Table of change in volume per atom and distance to the site's neighbours for point defects in crystals that contain germanium

Listed are 10 point defects in crystals that contain germanium with their change in volume per atom and distance to the site's neighbours, as calculated by r2SCAN in GPAW 26.7.0.

```
crystal  crystal structure                      defect  change in volume (%)  mean distance to neighbours (Å)
Nb3Ge                Pm-3n                      25% Bi                   3.4                             2.99
Ge                 diamond                    6.25% Li                  -0.4                             2.76
SiGeSn2               P3m1                    6.25% In                  -0.3                             2.69
Si3Ge5                P3m1                      10% Sb                   3.7                             2.63
Si5Ge7                  Cm                      20% In                   4.8                             2.59
Si7Ge                 R-3m  As-doped, cell of 32 atoms                   0.6                             2.55
SiGe2Sn               Pmm2                    16.7% As                   1.5                             2.50
Si3Ge                P-6m2                     16.7% P                  -0.5                             2.36
Si3Ge2C               P3m1                    16.7% Sb                   7.6                             2.35
SiGe2                 P3m1   N-doped, cell of 24 atoms                  -4.5                             2.10
```

A clear connection between the distance to the site's neighbours and the change in volume per atom is not apparent in these data. For Si3Ge2C with 16.7% Sb, a change in volume per atom of 7.6 % is obtained, the largest in the table. The smallest, -4.5 %, is obtained for N-doped SiGe2. Nearly equal values of the distance to the site's neighbours are found for Si3Ge with 16.7% P and Si3Ge2C with 16.7% Sb (2.36 Å, 2.35 Å), but the change in volume per atom is clearly different (-0.5 % against 7.6 %).